Computed mean nearest-neighbour distance, effective hole mass and effective electron mass for a set of crystals of space group Amm2

Calculations with PBEsol in GPAW 26.7.0 gave the mean nearest-neighbour distance, effective hole mass and effective electron mass of the 9 crystals of space group Amm2 shown below.

```
crystal,mean nearest-neighbour distance (Å),hole mass (mₑ),electron mass (mₑ)
Li6SbAs,2.5870,0.4,0.28
Zr2HfSnO8,2.0459,1.5,0.53
KScSn2O6,2.0898,1.6,0.24
SrTaPbBiO6,2.0734,0.6,0.61
TiSnO3,1.9264,0.4,0.97
ZrHfPb2O6,2.0939,0.6,0.34
In2IBr,3.0780,0.2,0.18
Al4SbAs3,2.4876,0.2,0.15
HfTiSn2O6,1.9692,0.5,0.96
```

Where the effective electron mass is larger, the mean nearest-neighbour distance is mostly smaller. Li6SbAs and KScSn2O6 depart from this. Li6SbAs has the larger effective electron mass (0.28 mₑ against 0.24 mₑ), yet its mean nearest-neighbour distance is larger (2.5870 Å against 2.0898 Å). The mean nearest-neighbour distance ranges from 1.9264 Å for TiSnO3 to 3.0780 Å for In2IBr.

These calculations leave open whether every crystal listed can be made. Some are known only on paper.